The table below lists the surface energy, mean nearest-neighbour distance and density of states near the Fermi level of 9 films that contain silicon. All values were calculated with PBEsol in GPAW.

| crystal | crystal structure | film | surface energy (J/m²) | mean nearest-neighbour distance (Å) | DOS within 0.2 eV of the Fermi level (states/eV per atom) |
|---|---|---|---|---|---|
| NiRuSi4(101) | P4/mmm | 12.7 Å | 1.16 | 2.312 | 0.32 |
| Si3C(11-20) | P3m1 | 5.0 Å | 1.05 | 1.974 | 0.43 |
| TiNiSi4(11-20) | R-3m | 5.5 Å | 1.69 | 2.328 | 0.59 |
| TiSiGe(010) | P2_1/c | 9.8 Å | 2.07 | 2.515 | 0.62 |
| Mn2SiGe(100) | P2_1 | 9.1 Å | 1.90 | 2.353 | 0.62 |
| VWSi4(010) | Cmmm | 7.8 Å | 2.55 | 2.506 | 0.64 |
| VSi2(0001) | P6_222 | 4.2 Å | 2.31 | 2.434 | 0.79 |
| CeRu2Si2(100) | I4/mmm | 4.2 Å | 2.19 | 2.401 | 0.80 |
| W2MoSi6(100) | C2/m | 3.9 Å | 2.65 | 2.501 | 1.21 |

The surface energy spans from 1.05 J/m² for Si3C(11-20) to 2.65 J/m² for W2MoSi6(100). Crystals with a higher surface energy tend to have a higher density of states near the Fermi level as well. Compare VWSi4(010) with CeRu2Si2(100): although VWSi4(010) has the higher surface energy, 2.55 J/m² as opposed to 2.19 J/m², its density of states near the Fermi level (0.64 states/eV per atom) is lower than that of CeRu2Si2(100) (0.80 states/eV per atom).